The table below lists the maximum atomic spin moment and gap between filled and empty levels of 8 point defects in crystals that contain oxygen. All values were calculated with PBEsol in SIESTA 5.4.2. All structures were first relaxed with PBE. Only then were the listed properties calculated, with a different method.

<table>
<tr><th>crystal</th><th>crystal structure</th><th>defect</th><th>max. spin moment of an atom (μB)</th><th>gap between filled and empty levels (eV)</th></tr>
<tr><td>Li16Nb2N8O</td><td>R-3</td><td>Li vacancy (next to 5 Li, 3 N and 1 O), cell of 26 atoms</td><td>0.159</td><td>0.000</td></tr>
<tr><td>BaZrO3</td><td>I4/mcm</td><td>Zr vacancy, cell of 29 atoms</td><td>0.506</td><td>0.000</td></tr>
<tr><td>MgZn2O3</td><td>Cmc2_1</td><td>Mg vacancy, cell of 23 atoms</td><td>0.407</td><td>0.000</td></tr>
<tr><td>Al3GaO6</td><td>Cm</td><td>Al vacancy (site 1 of 3), cell of 29 atoms</td><td>0.764</td><td>0.021</td></tr>
<tr><td>MgV2O6</td><td>C2/m</td><td>O vacancy (3-fold site), cell of 26 atoms</td><td>1.384</td><td>0.059</td></tr>
<tr><td>La2LuY3O9</td><td>Cm</td><td>Y vacancy (site 2 of 3), cell of 29 atoms</td><td>0.627</td><td>0.070</td></tr>
<tr><td>ZnBeO2</td><td>I-42d</td><td>Ag-doped, cell of 40 atoms</td><td>0.326</td><td>0.192</td></tr>
<tr><td>YClO</td><td>P4/nmm</td><td>Cl vacancy, cell of 23 atoms</td><td>0.123</td><td>0.298</td></tr>
</table>

No clear connection between the gap between filled and empty levels and the maximum atomic spin moment can be seen in these data.